**Sheets that contain sulfur and their calculated in-plane Young's modulus and mean nearest-neighbour distance**

For 8 sheets that contain sulfur the table gives in-plane Young's modulus and mean nearest-neighbour distance. The numbers were calculated with MACE-MPA-0, run in MACE 0.3.16.

| crystal | in-plane Young's modulus (N/m) | mean nearest-neighbour distance (Å) |
|---|---|---|
| Pb2SeS | 31.63 | 2.76 |
| GeSnSe2S2 | 57.85 | 2.54 |
| GeSeS | 54.72 | 2.49 |
| TiGeSe2S2 | 56.07 | 2.48 |
| ZrWS4 | 74.02 | 2.47 |
| NbWS4 | 104.88 | 2.43 |
| WMoS4 | 147.03 | 2.41 |
| Re2SeS3 | 126.01 | 2.41 |

The in-plane Young's modulus spans from Pb2SeS, at 31.63 N/m, to WMoS4, at 147.03 N/m. As the in-plane Young's modulus goes up, the mean nearest-neighbour distance mostly goes down. Take GeSnSe2S2 and GeSeS: the in-plane Young's modulus is higher for GeSnSe2S2 (57.85 N/m against 54.72 N/m), but the mean nearest-neighbour distance is larger (2.54 Å against 2.49 Å). The 5 crystals that contain selenium have a mean in-plane Young's modulus of 65.26 N/m. For the others it is 108.64 N/m.